Table of formation energy and net spin moment per atom for crystals of four elements

The table lists the formation energy and net spin moment per atom of 13 crystals of four elements, calculated with PBE+U in VASP.

```
crystal       structure  formation energy (eV/atom)  net moment per atom (μB)
Cr3SnPbO9            Cc                       −1.81                     0.286
Sr2CaV2O6          Imm2                       −2.88                     0.364
BaCoPO5              C2                       −2.57                     0.167
VCdFeO4            Pnma                       −1.88                     0.000
RbNbCr3O9        Pmn2_1                       −2.28                     0.429
Mn4Fe3PbO12         R-3                       −1.70                     0.000
Eu2Zn2Al7Rh3       Cmcm                       −0.59                     1.016
BaLuMn2O5        P4/nmm                       −2.83                     0.000
CrTlRhO4           C2/c                       −1.45                     0.000
SrMnGe2O7          Cmcm                       −2.15                     0.000
CrFeTeO6         P4_2nm                       −1.83                     0.222
RbV3P5O19            P1                       −2.66                     0.036
MnFeNi4O8         F-43m                       −1.34                     1.071
```

Sorting by net spin moment per atom does not bring the values of formation energy into any recognizable order.